### Results for crystals of space group P2/m that contain nickel: Poisson's ratio, mean nearest-neighbour distance, density and transverse speed of sound

We calculated the Poisson's ratio, mean nearest-neighbour distance, density and transverse speed of sound of 9 crystals of space group P2/m that contain nickel with EAM, using LAMMPS 22 Jul 2025, and collected the results in this table.

```
crystal     Poisson's ratio  mean nearest-neighbour distance (Å)  density (g/cm³)  transverse speed of sound (km/s)
NiCu2Au               0.384                                 2.60            12.20                               1.5
FeCoNiPt              0.379                                 2.53            13.21                               1.9
Ni2Cu3Au3             0.377                                 2.61            13.71                               1.5
Ni2PdPt               0.368                                 2.60            13.55                               2.1
Fe3Co3Ni2             0.347                                 2.51             8.51                               2.5
Co4NiCu2Pt            0.344                                 2.51            11.08                               2.3
Fe4Ni5Pt              0.341                                 2.49            10.44                               2.3
FeCo2Ni               0.340                                 2.50             8.65                               2.6
Co3Ni5                0.312                                 2.49             8.88                               2.9
```

Ni2Cu3Au3 comes out on top for density with 13.71 g/cm³, while Fe3Co3Ni2 sits at the bottom with 8.51 g/cm³. There is a general tendency here: the density is mostly lower where the transverse speed of sound is higher. Not every pair fits. The transverse speed of sound of Ni2PdPt is higher than that of NiCu2Au (2.1 km/s against 1.5 km/s), and still the density of Ni2PdPt is higher (13.55 g/cm³ against 12.20 g/cm³). For the 5 crystals that contain cobalt, the mean density comes to 10.07 g/cm³. The remaining crystals average 12.47 g/cm³.